### Films with (11-20) faces that contain bismuth: ionisation energy, mean nearest-neighbour distance and band gap

All ionisation energy, mean nearest-neighbour distance and band gap values in the following table come from PBE calculations in SIESTA. The table covers 8 films with (11-20) faces that contain bismuth.

\begin{tabular}{lrrrrr}
\hline
crystal & crystal structure & film & ionisation energy (eV) & mean nearest-neighbour distance (Å) & band gap (eV) \\
\hline
Y2ScBiN4(11-20) & – & 8 Å, Bi at the surface & 3.001 & 2.21 & 1.42 \\
MgTiNi2Bi2(11-20) & R3m & 4.3 Å & 3.885 & 2.45 & 0.30 \\
Ga4BiSbP2(11-20) & – & 8 Å, Bi at the surface & 4.230 & 2.46 & 0.81 \\
CaMg2BiAs(11-20) & – & 10 Å, As at the surface & 3.631 & 2.81 & 0.72 \\
Mg3Bi2(11-20) & P-3m1 & 4.7 Å & 4.342 & 2.94 & 1.14 \\
NaBiTe2(11-20) & R-3m & 4.5 Å & 4.666 & 2.97 & 1.53 \\
Bi(11-20) & R-3m & 6.9 Å & 4.302 & 2.98 & 0.22 \\
CaMg2Bi2(11-20) & – & 10 Å, Bi at the surface & 3.897 & 3.00 & 0.72 \\
\hline
\end{tabular}

Sorting the table by band gap does not bring the ionisation energy values into any recognizable order. The largest band gap in the table belongs to NaBiTe2(11-20) (1.53 eV), the smallest to Bi(11-20) (0.22 eV).